**Crystals of space group Pm, computed formation energy and density**

For 8 crystals of space group Pm, formation energy and density were calculated with PBE, using CP2K. The results are tabulated below. Mean atomic mass follows directly from composition and needs no calculation.

| crystal | formation energy (eV/atom) | density (g/cm³) | mean atomic mass (u) |
|---|---|---|---|
| TaNbVSbO10 | -2.08 | 4.43 | 43.32 |
| Zr3NiSi4 | -0.65 | 5.47 | 55.59 |
| Ni3PtSi4 | -0.53 | 7.70 | 60.44 |
| Cd2Hg2Se3S | -0.40 | 6.31 | 111.87 |
| CoNi2PtSi2Ge2 | -0.37 | 8.66 | 71.60 |
| AlGa5Sb3N3 | -0.08 | 4.72 | 65.24 |
| Si2Ge4SnPb | 0.14 | 5.27 | 84.07 |
| Si5Ge5Pb2 | 0.21 | 5.05 | 76.50 |

The highest formation energy in the table belongs to Si5Ge5Pb2 (0.21 eV/atom), the lowest to TaNbVSbO10 (-2.08 eV/atom). Formation energy and mean atomic mass tend to rise together: where formation energy is higher, mean atomic mass is usually higher. An exception: AlGa5Sb3N3 has a higher formation energy than Cd2Hg2Se3S (-0.08 eV/atom, -0.40 eV/atom), while its mean atomic mass of 65.24 u is lower than the 111.87 u of Cd2Hg2Se3S. The 3 crystals that contain germanium have a mean formation energy of -0.01 eV/atom. The others average -0.75 eV/atom.

PBE usually gives volumes slightly larger than measured, and so densities slightly too low.